**Calculated densities of states near the Fermi level for crystals that contain tin**

For 8 crystals that contain tin, I give the densities of states near the Fermi level below. These are calculated values, obtained with PBE+D3(BJ) as implemented in VASP. I used structures that had already been relaxed with PBE. Mean atomic masses come from the chemical formulas and are not part of the computed results.

| crystal | structure | mean atomic mass (u) | DOS within 0.2 eV of the Fermi level (states/eV per atom) |
|---|---|---|---|
| Na2GeSnO4 | P-6m2 | 37.7 | 0.036 |
| BaNa2SnO4 | P-6m2 | 45.8 | 0.098 |
| Si2GeSnC2 | P3m1 | 45.3 | 0.129 |
| InAg5Sn2 | Pmm2 | 111.4 | 0.288 |
| InAgSn | Cm | 113.8 | 0.430 |
| GeSnSe4 | Cmmm | 84.5 | 0.445 |
| CuSn4 | Ccce | 107.7 | 0.466 |
| Sn5Bi3 | R3m | 152.6 | 0.510 |

Of all entries, Sn5Bi3 shows the highest density of states near the Fermi level, 0.510 states/eV per atom. At the other end is Na2GeSnO4, with 0.036 states/eV per atom. Crystals with a higher density of states near the Fermi level mostly have a higher mean atomic mass as well, though not in every case. GeSnSe4 and InAg5Sn2 do not fit the tendency. With 0.445 states/eV per atom against 0.288 states/eV per atom, GeSnSe4 has the higher density of states near the Fermi level, while its mean atomic mass of 84.5 u is lower than the 111.4 u of InAg5Sn2.